This table covers 9 films with (100) faces. The ionisation energy, electron affinity and minimum direct gap shown for each were calculated with PBEsol, with SIESTA 5.4.2 as the code. The crystal structures used here had been relaxed beforehand with r2SCAN.

| crystal | crystal structure | film | ionisation energy (eV) | electron affinity (eV) | minimum direct gap (eV) |
|---|---|---|---|---|---|
| Sc3Al2N5(100) | C2/m | 8.8 Å | 3.77 | 2.87 | 0.908 |
| YOF(100) | P4/nmm | 9.5 Å | 4.73 | 0.53 | 4.742 |
| ZrSeO(100) | P4/nmm | 3.6 Å | 5.72 | 4.47 | 1.479 |
| SiC(100) | Pmma | 9.0 Å | 4.38 | 4.14 | 0.304 |
| Li2GePbS4(100) | I-42m | 6.5 Å | 6.15 | 4.24 | 1.931 |
| GeO2(100) | rutile | 4.4 Å | 8.50 | 5.85 | 2.694 |
| AlGa2N3(100) | Cmc2_1 | 14.2 Å | 5.90 | 3.49 | 2.406 |
| Si2Ge3Sn(100) | Pmn2_1 | 8.1 Å, H-capped | 4.48 | 3.26 | 1.214 |
| HfO2(100) | Pca2_1 | 10.4 Å | 7.00 | 2.89 | 4.103 |

There is a tendency for a higher ionisation energy to come with a larger minimum direct gap, with some exceptions. For Li2GePbS4(100) against YOF(100) it works the other way: the higher ionisation energy belongs to Li2GePbS4(100) (6.15 eV against 4.73 eV), but the minimum direct gap of Li2GePbS4(100) is smaller (1.931 eV against 4.742 eV).